### Results for silicon vacancies: maximum gap near the Fermi level, maximum shift of a host atom, outward shift of the neighbours and defect formation energy

Calculated with PBEsol in VASP 6.6.1, the maximum gap near the Fermi level, maximum shift of a host atom, outward shift of the neighbours and defect formation energy of 8 silicon vacancies are collected in the table below.

```json
[
  {"crystal": "SrCaSi", "crystal structure": "Pnma", "defect": "Si vacancy, cell of 23 atoms", "max. gap near the Fermi level (eV)": 0.32, "max. shift of a host atom (Å)": 0.17, "mean outward shift of neighbours (Å)": 0.057, "defect formation energy (eV)": 2.5},
  {"crystal": "Si4SnC5", "crystal structure": "P3m1", "defect": "Si vacancy (site 2 of 4), cell of 39 atoms", "max. gap near the Fermi level (eV)": 0.34, "max. shift of a host atom (Å)": 0.31, "mean outward shift of neighbours (Å)": 0.258, "defect formation energy (eV)": 6.9},
  {"crystal": "TiSi2C3", "crystal structure": "P3m1", "defect": "Si vacancy (site 1 of 4), cell of 47 atoms", "max. gap near the Fermi level (eV)": 0.57, "max. shift of a host atom (Å)": 1.20, "mean outward shift of neighbours (Å)": 0.251, "defect formation energy (eV)": 5.5},
  {"crystal": "Mg2SiSnN4", "crystal structure": "I-4", "defect": "Si vacancy, cell of 39 atoms", "max. gap near the Fermi level (eV)": 1.09, "max. shift of a host atom (Å)": 0.41, "mean outward shift of neighbours (Å)": 0.403, "defect formation energy (eV)": 12.1},
  {"crystal": "MgZnSiO4", "crystal structure": "Cm", "defect": "Si vacancy (site 2 of 2), cell of 27 atoms", "max. gap near the Fermi level (eV)": 1.91, "max. shift of a host atom (Å)": 0.71, "mean outward shift of neighbours (Å)": 0.354, "defect formation energy (eV)": 12.5},
  {"crystal": "SnSiO4", "crystal structure": "Cmmm", "defect": "Si vacancy, +2% biaxial strain in the (001) plane, cell of 23 atoms", "max. gap near the Fermi level (eV)": 1.98, "max. shift of a host atom (Å)": 0.37, "mean outward shift of neighbours (Å)": 0.221, "defect formation energy (eV)": 13.5},
  {"crystal": "Si3SnO8", "crystal structure": "C2", "defect": "Si vacancy (site 2 of 2), cell of 23 atoms", "max. gap near the Fermi level (eV)": 2.10, "max. shift of a host atom (Å)": 0.58, "mean outward shift of neighbours (Å)": -0.222, "defect formation energy (eV)": 16.0},
  {"crystal": "TiSiO4", "crystal structure": "F-43m", "defect": "Si vacancy, cell of 23 atoms", "max. gap near the Fermi level (eV)": 3.57, "max. shift of a host atom (Å)": 0.06, "mean outward shift of neighbours (Å)": -0.058, "defect formation energy (eV)": 16.8}
]
```

As a rule, a higher defect formation energy goes with a larger maximum gap near the Fermi level in this table, though not in every case. Against the tendency, the Si vacancy in Si4SnC5 has a higher defect formation energy than the Si vacancy in TiSi2C3 (6.9 eV against 5.5 eV) and still a maximum gap near the Fermi level that is smaller, 0.34 eV against 0.57 eV. The largest maximum gap near the Fermi level in the table belongs to the Si vacancy in TiSiO4 (3.57 eV), the smallest to the Si vacancy in SrCaSi (0.32 eV). A mean maximum gap near the Fermi level of 2.39 eV is found for the 4 crystals that contain oxygen, against 0.58 eV for the others. All defects are taken as neutral, with energies referred to atoms exchanged with the pure elements.